**Crystals that contain sulfur: Fermi velocities**

The following table gives the Fermi velocities of 6 crystals that contain sulfur. The values are results of LDA calculations carried out in SIESTA 5.4.2. Geometries were taken from a prior relaxation with PBE+D3(BJ). The column of mean atomic mass derives from the formula alone, not from the calculations.

```
crystal	structure	mean atomic mass (u)	mean Fermi velocity (×10⁵ m/s)
TaS2	R-3m	81.69	5.335
TiS2	CdI2 type	37.33	3.530
TiSeS	R3m	52.97	2.062
TaSeS	R3m	97.33	2.745
TlAuS2	P3m1	116.37	3.047
PtSeS	P3m1	102.04	4.206
```

Ordering the crystals by mean atomic mass does not bring the Fermi velocity into any recognisable order. Of the crystals in the table, TaS2 has the highest Fermi velocity, at 5.335 ×10⁵ m/s, and TiSeS the lowest, at 2.062 ×10⁵ m/s.